Band gap and volume per atom for a set of crystals that contain strontium

Below are the band gap and volume per atom of 11 crystals that contain strontium. The values are results of TPSS calculations carried out with VASP. Values of the mean atomic mass follow from the composition and were not obtained from the calculations.

\begin{tabular}{lrrrr}
\hline
crystal & structure & mean atomic mass (u) & band gap (eV) & volume per atom (Å³) \\
\hline
SrNbO3 & cubic perovskite & 45.70 & 0.0 & 13.64 \\
SrCo2P2 & I4/mmm & 53.49 & 0.0 & 16.36 \\
SrGa2 & P6/mmm & 75.69 & 0.0 & 25.73 \\
Sr3CaO4 & Pm-3m & 45.87 & 3.4 & 16.61 \\
Sr2PdO3 & Immm & 54.94 & 0.3 & 15.25 \\
SrSe & rock salt & 83.30 & 2.3 & 31.11 \\
Sr2PdS3 & Immm & 62.97 & 0.0 & 24.11 \\
SrO & P6\_3/mmc & 51.81 & 2.8 & 20.59 \\
SrLiSn & P6\_3/mmc & 71.09 & 0.0 & 28.63 \\
BaSrH4 & P4/mmm & 38.16 & 1.2 & 18.83 \\
Sr2Cu2SeSF2 & P4mm & 56.42 & 1.5 & 17.57 \\
\hline
\end{tabular}

No clear relation between the band gap and the mean atomic mass can be seen in this table.